### Surface energy and mean nearest-neighbour distance for films with (0001) faces

Below are 10 films with (0001) faces with their surface energy and mean nearest-neighbour distance. Each value was computed in UPET at the PET-OMAD-S level.

```
crystal         crystal structure    film  surface energy (J/m²)  mean nearest-neighbour distance (Å)
Ga2InAu2(0001)           P6_3/mmc  19.7 Å                   0.75                                2.629
GaCu3(0001)              P6_3/mmc   4.3 Å                   1.29                                2.544
K(0001)                       hcp  15.6 Å                   0.06                                4.637
InMo3Te3(0001)             P6_3/m  11.4 Å                   0.87                                2.784
Pt2Si3(0001)             P6_3/mmc   6.0 Å                   1.30                                2.403
Sc(0001)                      hcp   5.1 Å                   1.09                                3.015
Ti(0001)                      hcp   6.9 Å                   1.97                                2.774
Mn(0001)                      hcp  12.0 Å                   3.11                                2.375
Fe(0001)                      hcp   5.7 Å                   2.91                                2.333
Al3In(0001)              P6_3/mmc   7.7 Å                   0.65                                2.913
```

The surface energy spans from 0.06 J/m² for K(0001) to 3.11 J/m² for Mn(0001). In most cases, where the mean nearest-neighbour distance is larger, the surface energy is lower. Not all pairs follow the trend. Sc(0001) has a larger mean nearest-neighbour distance than Ga2InAu2(0001) (3.015 Å vs. 2.629 Å). Its surface energy is higher, though: 1.09 J/m² vs. 0.75 J/m². Pt2Si3(0001) and Mn(0001) nearly match in mean nearest-neighbour distance (2.403 Å, 2.375 Å). In surface energy they are well apart (1.30 J/m², 3.11 J/m²). Among the 3 crystals that contain indium, the mean surface energy is 0.76 J/m². Among the others it is 1.68 J/m².